Using VASP 6.6.1 with r2SCAN, density, net spin moment per atom and mean nearest-neighbour distance were computed for 11 crystals of three elements, and these values make up the table below.

| crystal | density (g/cm³) | net moment per atom (μB) | mean nearest-neighbour distance (Å) |
|---|---|---|---|
| GdNiSb (half-Heusler) | 8.6 | 2.333 | 2.762 |
| Fe2SnPb3 (Fmm2) | 10.6 | 0.925 | 2.870 |
| CoNiPt2 (P3m1) | 15.7 | 0.853 | 2.522 |
| VNiSb (half-Heusler) | 7.6 | 0.666 | 2.542 |
| TaVO4 (R-3m) | 8.4 | 0.333 | 2.066 |
| BaMo2O6 (P-31m) | 5.1 | 0.222 | 2.049 |
| CeVO4 (I4_1/amd) | 4.9 | 0.167 | 1.835 |
| Zr3MoO8 (C222) | 4.9 | 0.167 | 2.045 |
| CaNi4O8 (R-3m) | 4.3 | 0.152 | 1.924 |
| RbFeF3 (cubic perovskite) | 4.6 | 0.000 | 2.248 |
| KMnBi (P4/nmm) | 5.3 | 0.000 | 3.120 |

Among the crystals, 4 contain nickel. Their mean net spin moment per atom is 1.001 μB, while that of the others is 0.259 μB. If the rows are compared pairwise, the one with the higher density usually also has the larger net spin moment per atom. Against the tendency, KMnBi combines a higher density than CeVO4 (5.3 g/cm³ against 4.9 g/cm³) with a net spin moment per atom that is smaller (0.000 μB against 0.167 μB).